Crystals of space group Imm2 that contain sulfur: lattice thermal conductivity at 300 K, band gap, lattice parameter a and minimum optical phonon frequency

Each row of the table belongs to one of 9 crystals of space group Imm2 that contain sulfur and gives lattice thermal conductivity at 300 K, band gap, lattice parameter a and minimum optical phonon frequency, calculated with PBEsol in the unnamed code.

<table>
<tr><th>crystal</th><th>lattice thermal conductivity at 300 K (W/(m K))</th><th>band gap (eV)</th><th>a (Å)</th><th>min. optical phonon at Γ (cm⁻¹)</th></tr>
<tr><td>Cu2SnS3</td><td>9.0</td><td>0.000</td><td>3.850</td><td>65.2</td></tr>
<tr><td>Cu2GeS3</td><td>9.5</td><td>0.000</td><td>3.746</td><td>68.2</td></tr>
<tr><td>Hg3TeSeS</td><td>0.5</td><td>0.000</td><td>4.382</td><td>16.4</td></tr>
<tr><td>Cd3TeSeS</td><td>4.3</td><td>0.444</td><td>4.349</td><td>34.1</td></tr>
<tr><td>BeHg2S3</td><td>2.0</td><td>0.532</td><td>3.820</td><td>26.8</td></tr>
<tr><td>MgHg2S3</td><td>1.6</td><td>0.536</td><td>4.126</td><td>28.2</td></tr>
<tr><td>ZnCd2SeS2</td><td>9.7</td><td>1.033</td><td>4.065</td><td>52.3</td></tr>
<tr><td>MgCd2SeS2</td><td>7.4</td><td>1.476</td><td>4.149</td><td>52.2</td></tr>
<tr><td>Zn2CdS3</td><td>14.0</td><td>1.572</td><td>3.874</td><td>62.7</td></tr>
</table>

Looking at the minimum optical phonon frequency alone, the range runs from 16.4 cm⁻¹ for Hg3TeSeS to 68.2 cm⁻¹ for Cu2GeS3. The lattice thermal conductivity at 300 K and the minimum optical phonon frequency tend to rise together: a crystal whose lattice thermal conductivity at 300 K is higher usually has a higher minimum optical phonon frequency. Against the trend, the minimum optical phonon frequency of ZnCd2SeS2 (52.3 cm⁻¹) is lower than that of Cu2SnS3 (65.2 cm⁻¹), even though the lattice thermal conductivity at 300 K of ZnCd2SeS2 is higher, 9.7 W/(m K) against 9.0 W/(m K). Taking the 3 crystals that contain mercury as one group, their mean minimum optical phonon frequency is 23.8 cm⁻¹, against 55.8 cm⁻¹ for the rest. With PBEsol, calculated band gaps usually come out smaller than measured values.